The following table gathers the maximum shift of a host atom, defect formation energy and outward shift of the neighbours of 7 titanium vacancies in crystals that contain titanium. All values come from calculations with MACE-MPA-0, carried out in MACE.

| crystal | crystal structure | defect | max. shift of a host atom (Å) | defect formation energy (eV) | mean outward shift of neighbours (Å) |
|---|---|---|---|---|---|
| Ba2SrTi3O9 | P4mm | Ti vacancy (site 2 of 3), cell of 29 atoms | 0.38 | 13.714 | 0.1 |
| Ti2SiGeO8 | Immm | Ti vacancy, cell of 35 atoms | 0.25 | 13.523 | 0.1 |
| SrTi2PbO6 | Pmm2 | Ti vacancy, cell of 29 atoms | 1.07 | 12.634 | 0.3 |
| HfTi2NbO8 | Cmm2 | Ti vacancy (site 2 of 2), cell of 23 atoms | 0.29 | 8.825 | 0.2 |
| TiBeB | P-6m2 | Ti vacancy, cell of 23 atoms | 0.23 | 4.688 | 0.0 |
| ZrTiSi4 | Amm2 | Ti vacancy, cell of 29 atoms | 0.19 | 3.261 | -0.1 |
| Ti | P6/mmm | Ti vacancy (14-fold site), cell of 35 atoms | 0.02 | 2.958 | 0.0 |

In the table, the Ti vacancy in SrTi2PbO6 has the largest maximum shift of a host atom and the Ti vacancy in Ti the smallest, with values of 1.07 Å and 0.02 Å respectively. We can see a general tendency here: where the outward shift of the neighbours is larger, the maximum shift of a host atom is mostly larger as well.

Looking closely, the Ti vacancy in HfTi2NbO8 and the Ti vacancy in Ba2SrTi3O9 do not fit the pattern. The outward shift of the neighbours is 0.2 Å for the Ti vacancy in HfTi2NbO8 and 0.1 Å for the Ti vacancy in Ba2SrTi3O9, while the maximum shift of a host atom is 0.29 Å for the Ti vacancy in HfTi2NbO8 and 0.38 Å for the Ti vacancy in Ba2SrTi3O9, so the maximum shift of a host atom of the Ti vacancy in HfTi2NbO8 is smaller. Splitting the table into the 4 crystals that contain oxygen and those that do not, we find mean values of the maximum shift of a host atom of 0.50 Å and 0.15 Å respectively. The defect energies are for neutral defects, with atoms exchanged with the pure elements.